The table holds 8 crystals that contain sulfur. It lists their band gap and mean nearest-neighbour distance. SIESTA 5.4.2 was used to compute these with vdW-DF-C09. The mean atomic mass is a property of the formula. The calculations do not produce it.

```
crystal    structure  mean atomic mass (u)  band gap (eV)  mean nearest-neighbour distance (Å)
TaWTe3S         P3m1                129.94          0.000                                 2.68
TaS2            R-3m                 81.69          0.000                                 2.46
HfS2            Pa-3                 80.87          0.281                                 2.55
Cd3Sn5S8        Fmm2                 74.20          0.000                                 2.66
RuSO            Cmmm                 49.71          0.000                                 2.08
ZnCu2GeS4      I-42m                 49.17          0.391                                 2.29
KYS2            R-3m                 48.03          2.122                                 2.84
AlCuS2      P6_3/mmc                 38.66          1.354                                 2.22
```

Crystals with a higher mean atomic mass mostly have a smaller band gap. This is a tendency, not a strict rule. Compare HfS2 with RuSO. The mean atomic mass is higher for HfS2, at 80.87 u against 49.71 u. The band gap of HfS2, 0.281 eV, is nevertheless larger than that of RuSO, 0.000 eV.